Electron affinity and surface energy of films with (11-20) faces that contain sulfur

Below are electron affinity and surface energy of 10 films with (11-20) faces that contain sulfur. The values come from PBEsol calculations run in Quantum ESPRESSO 7.5.

| crystal | crystal structure | film | electron affinity (eV) | surface energy (J/m²) |
|---|---|---|---|---|
| Mg2SeS(11-20) | R-3m | 5.6 Å | 4.2 | 1.0 |
| GeS(11-20) | R3m | 9.4 Å | 4.0 | 0.4 |
| Hg2TeS(11-20) | R3m | 4.4 Å | 4.0 | 0.1 |
| Be3HgSe2S2(11-20) | R3m | 7.3 Å | 3.9 | 0.2 |
| MgCd2S3(11-20) | P3m1 | 4.1 Å | 3.7 | 0.4 |
| Mg2Zn2CdS5(11-20) | R3m | 5.9 Å | 3.5 | 0.5 |
| MgCdTeS(11-20) | P3m1 | 4.3 Å | 3.5 | 0.3 |
| SnPbSeS(11-20) | R3m | 4.2 Å | 3.4 | 0.2 |
| CdPbS2(11-20) | R-3m | 4.0 Å | 3.2 | 0.3 |
| BaCa2S3(11-20) | P-3m1 | 8.3 Å | 2.2 | 0.8 |

Surface energy ranges from 0.1 J/m² for Hg2TeS(11-20) to 1.0 J/m² for Mg2SeS(11-20). The table gives no clear connection between surface energy and electron affinity.